Calculated volume per atom and density for crystals of three elements

For 8 crystals of three elements, we compute the volume per atom and density with PET-OMat-S, using UPET, and collect the results in the table below. We do not calculate the mean atomic mass. We take it from the formula of each crystal.

```
crystal           volume per atom (Å³)  mean atomic mass (u)  density (g/cm³)
Cs3HBr2 (P-6m2)                   45.4                    93            3.412
Zn2HgSe3 (P1)                     23.4                    95            6.732
ZrHfGe2 (Immm)                    19.2                   104            8.989
Zn2CdO3 (Cm)                      13.8                    49            5.822
YIrC2 (Amm2)                      13.6                    76            9.308
CoNi4Si10 (R-3m)                  13.2                    38            4.833
TiMoN (I-4m2)                     12.4                    53            7.069
MnCoB2 (I-4m2)                     8.0                    34            7.007
```

Cs3HBr2 has the largest volume per atom in the table (45.4 Å³), and MnCoB2 has the smallest volume per atom (8.0 Å³). As a rule, the table shows a larger volume per atom for crystals whose mean atomic mass is higher. The trend breaks for ZrHfGe2 and Cs3HBr2. Although the mean atomic mass of ZrHfGe2 is higher (104 u, compared with 93 u for Cs3HBr2), the volume per atom of ZrHfGe2 is smaller (19.2 Å³, compared with 45.4 Å³).